# Density and mean nearest-neighbour distance for a set of crystals of space group Pmmn

For 17 crystals of space group Pmmn we tabulate the density and mean nearest-neighbour distance. These are computed results, obtained with PBE using VASP. Unlike the other columns, the mean atomic mass is fixed by the formula and was not computed.

| crystal | density (g/cm³) | mean nearest-neighbour distance (Å) | mean atomic mass (u) |
|---|---|---|---|
| Pt4SiGe | 15.532 | 2.43 | 147 |
| AuPd3Pt | 14.908 | 2.79 | 142 |
| TiTa | 10.597 | 2.78 | 114 |
| AgSn | 8.335 | 3.00 | 113 |
| CoAg | 9.467 | 2.65 | 83 |
| ZrHfSi2 | 7.497 | 2.72 | 81 |
| HfNbC2 | 10.345 | 2.26 | 74 |
| Ni3Pd | 9.682 | 2.51 | 71 |
| HfTiC2 | 9.102 | 2.22 | 63 |
| MnFeCoNi | 8.192 | 2.44 | 57 |
| Nb2SiC | 6.566 | 2.25 | 56 |
| AlCu3 | 7.207 | 2.59 | 54 |
| RuB2 | 7.515 | 1.94 | 41 |
| BSbN2 | 5.481 | 1.64 | 40 |
| V2S5 | 2.183 | 2.14 | 37 |
| Na2BrF | 2.967 | 2.51 | 36 |
| Sc4AlInN6 | 4.944 | 2.18 | 34 |

As a general trend, a crystal with a larger mean nearest-neighbour distance tends to have a higher mean atomic mass too. The trend does not hold for Na2BrF and HfTiC2. Although the mean nearest-neighbour distance of Na2BrF is larger (2.51 Å against 2.22 Å), its mean atomic mass of 36 u is lower than the 63 u of HfTiC2.